## Table of density, mean nearest-neighbour distance and formation energy: crystals that contain tantalum

For 7 crystals that contain tantalum, the density, mean nearest-neighbour distance and formation energy were calculated with PBEsol, using Quantum ESPRESSO. The values are collected below.

| crystal | structure | density (g/cm³) | mean nearest-neighbour distance (Å) | formation energy (eV/atom) |
|---|---|---|---|---|
| TaPd3 | Cu3Au type | 13.81 | 2.77 | −0.344 |
| TaAg3Se4 | P-43m | 5.98 | 2.52 | −0.374 |
| Ca2ZrTaO6 | P4/mmm | 5.65 | 2.17 | −3.026 |
| Ba3TaRhO7 | I4mm | 7.61 | 2.16 | −2.530 |
| Ca2TiTaO6 | Fm-3m | 5.59 | 2.11 | −3.078 |
| TaRuCN | R3m | 12.08 | 2.06 | −0.395 |
| LaTi2TaO8 | I-4m2 | 5.81 | 1.88 | −3.043 |

On the whole, the density rises with the formation energy: where the formation energy is higher, the density tends to be higher too. This does not hold for TaAg3Se4 against Ba3TaRhO7. With −0.374 eV/atom its formation energy is higher than the −2.530 eV/atom of Ba3TaRhO7, but its density is lower: 5.98 g/cm³ compared with 7.61 g/cm³. No crystal here has a formation energy above that of TaPd3, which is −0.344 eV/atom, and none has one below that of Ca2TiTaO6, which is −3.078 eV/atom. Taking only the 4 crystals that contain oxygen, the mean formation energy comes to −2.919 eV/atom, against −0.371 eV/atom for the remaining ones.